Crystals of space group P6/mmm that contain palladium with their computed density, formation energy and lattice parameter a

For 6 crystals of space group P6/mmm that contain palladium, the table gives the density, formation energy and lattice parameter a. These are calculated values, obtained with PBE in VASP 6.6.1. The mean atomic mass in the table is taken from the formula, not from the calculations.

| crystal | density (g/cm³) | mean atomic mass (u) | formation energy (eV/atom) | a (Å) |
|---|---|---|---|---|
| SrPd5 | 9.0 | 103 | -0.367 | 5.461 |
| CaPd5 | 8.6 | 95 | -0.364 | 5.344 |
| FePdSn2 | 8.4 | 100 | -0.188 | 5.519 |
| Pd6MoSi6 | 7.7 | 69 | -0.255 | 5.404 |
| CaZn2Pd3 | 7.4 | 82 | -0.621 | 5.618 |
| CaZrPd6Si4 | 7.3 | 74 | -0.606 | 5.521 |

Looking down the table, you will see that a lower density mostly comes with a larger lattice parameter a, although not in every case. A case that breaks the pattern is SrPd5. Its lattice parameter a of 5.461 Å is larger than the 5.344 Å of CaPd5, and yet its density, at 9.0 g/cm³, is higher than the 8.6 g/cm³ of CaPd5. The densities here are probably a bit low, since PBE usually gives slightly larger volumes than measured.